Values of ionisation energy and band gap were computed with PW91 in SIESTA 5.4.2 for 8 films that contain zinc. They are listed below. Before the calculations, the structures were relaxed using PBE.

<table>
<tr><th>crystal</th><th>crystal structure</th><th>film</th><th>ionisation energy (eV)</th><th>band gap (eV)</th></tr>
<tr><td>MgZn2SeS2(11-20)</td><td>P3m1</td><td>4.0 Å</td><td>6.1</td><td>3.13</td></tr>
<tr><td>ZnWO4(001)</td><td>P2/c</td><td>7.5 Å</td><td>7.4</td><td>2.70</td></tr>
<tr><td>ZnBeO2(11-20)</td><td>P3m1</td><td>7.4 Å</td><td>6.0</td><td>2.62</td></tr>
<tr><td>Zn5SeS4(11-20)</td><td>R3m</td><td>7.8 Å</td><td>6.1</td><td>2.56</td></tr>
<tr><td>ZnP2O6(001)</td><td>C2/c</td><td>9.5 Å</td><td>7.1</td><td>2.48</td></tr>
<tr><td>ZnSiN2(11-20)</td><td>R3m</td><td>9.3 Å</td><td>5.3</td><td>1.22</td></tr>
<tr><td>CaZn2As2(10-11)</td><td>P-3m1</td><td>6.4 Å</td><td>4.8</td><td>1.16</td></tr>
<tr><td>Mg5ZnO6(100)</td><td>C2/m</td><td>4.5 Å</td><td>3.6</td><td>0.56</td></tr>
</table>

The band gap and the ionisation energy tend to increase together: crystals with a larger band gap mostly have a higher ionisation energy. ZnBeO2(11-20) has a larger band gap than ZnP2O6(001) (2.62 eV against 2.48 eV), but its ionisation energy is lower (6.0 eV against 7.1 eV). The highest ionisation energy in the table is that of ZnWO4(001), 7.4 eV, and the lowest is that of Mg5ZnO6(100), 3.6 eV.